Calculated distance to the site's neighbours, density of states near the Fermi level and change in volume per atom of aluminium-doped crystals that contain palladium

In this exercise we examine 10 aluminium-doped crystals that contain palladium. The table reports their distance to the site's neighbours, density of states near the Fermi level and change in volume per atom, each calculated with PBEsol as implemented in VASP.

```
crystal,crystal structure,defect,mean distance to neighbours (Å),DOS within 0.4 eV of the Fermi level (states/eV per atom),change in volume (%)
PdPt2IrSi4,Pm,"Al-doped, cell of 32 atoms",2.6149,0.21,0.24
ZnPd6Pb,P4/mmm,"Al-doped, cell of 32 atoms",2.7261,0.79,-1.83
NiPd2PtSi2,P-4m2,"Al-doped, cell of 24 atoms",2.6517,0.49,0.71
PdIrGe,P4/nmm,"Al-doped, cell of 24 atoms",2.4948,0.72,-0.14
ScPd3,Cu3Au type,"Al-doped, cell of 32 atoms",2.7794,0.33,-0.03
PdPtSi,I-4m2,"Al-doped, cell of 24 atoms",2.4957,0.37,0.38
PdGe,Pnma,"Al-doped, cell of 32 atoms",2.6436,0.27,-0.29
Pd6SiGe2,P-6,"Al-doped, cell of 27 atoms",2.5232,0.27,-0.19
HgPd,P4/mmm,"Al-doped, cell of 32 atoms",2.8161,0.31,-0.89
Pd6Si2Ge,P-62m,"Al-doped, cell of 27 atoms",2.6173,0.25,0.43
```

The density of states near the Fermi level is highest for Al-doped ZnPd6Pb, which reaches 0.79 states/eV per atom, and lowest for Al-doped PdPt2IrSi4, which has 0.21 states/eV per atom. No consistent connection between the density of states near the Fermi level and the change in volume per atom can be discerned in these data.